We consider 14 crystals of space group R-3m. Their minimum direct gap and elastic constant C33 were calculated with VASP 6.6.1 at the PBE level and are listed below.

| crystal | minimum direct gap (eV) | C33 (GPa) |
|---|---|---|
| SrPbF4 | 5.00 | 98.9 |
| Cs2ClF | 4.94 | 25.3 |
| BaPbF4 | 4.92 | 89.6 |
| NaBiF4 | 4.47 | 52.9 |
| CsRbI2 | 3.81 | 12.6 |
| NaSbF4 | 3.70 | 58.3 |
| B6Sb | 2.31 | 301.7 |
| KBiO2 | 1.72 | 103.9 |
| Sr2NF | 1.57 | 84.2 |
| MgZn4O5 | 1.20 | 284.5 |
| LiBiTe2 | 1.09 | 44.8 |
| MgZnSe2 | 0.62 | 122.4 |
| Ge2TeSe | 0.29 | 89.9 |
| TlSbTe2 | 0.17 | 38.6 |

The largest minimum direct gap is found for SrPbF4 and the smallest for TlSbTe2. Knowing the minimum direct gap of a crystal in this table does not allow a reliable estimate of its elastic constant C33. A mean minimum direct gap of 4.10 eV is found for the 6 crystals that contain fluorine, compared with 1.40 eV for the rest.